Computed change in volume per atom and maximum atomic spin moment for point defects in crystals that contain oxygen

All change in volume per atom and maximum atomic spin moment values for the 10 point defects in crystals that contain oxygen below were calculated in the unnamed plane-wave code at the PBEsol level.

| crystal | crystal structure | defect | change in volume (%) | max. spin moment of an atom (μB) |
|---|---|---|---|---|
| Al2O3 | R-3c | Ru-doped, cell of 70 atoms | 1.0 | 0.66 |
| PbO2 | Pa-3 | N-doped, cell of 48 atoms | 0.4 | 0.78 |
| TaVO4 | Cmmm | 25% Cl | 19.0 | 1.80 |
| Mg2VO4 | spinel | Ag-doped, cell of 28 atoms | 2.8 | 0.74 |
| ZrHfSi2O8 | I-4m2 | B-doped, cell of 48 atoms | −1.3 | 0.14 |
| CaWO4 | I4_1/a | Bi-doped, cell of 48 atoms | 0.6 | 0.14 |
| Y3TaO7 | Cmcm | Mo-doped, cell of 44 atoms | −0.4 | 0.56 |
| GeNi2O4 | spinel | In-doped, cell of 28 atoms | 3.6 | 1.54 |
| ZnO | wurtzite | Pd-doped, cell of 36 atoms | 1.3 | 1.09 |
| AlGaO3 | Cc | N-doped, cell of 40 atoms | 0.9 | 0.57 |

The change in volume per atom is largest for TaVO4 with 25% Cl, at 19.0 %, and smallest for B-doped ZrHfSi2O8, at −1.3 %. There is a general tendency for the maximum atomic spin moment to be larger in crystals whose change in volume per atom is larger. The tendency does not hold for every pair. Ru-doped Al2O3 has the larger change in volume per atom (1.0 % against 0.4 % for N-doped PbO2), yet its maximum atomic spin moment of 0.66 μB is smaller than that of N-doped PbO2, at 0.78 μB.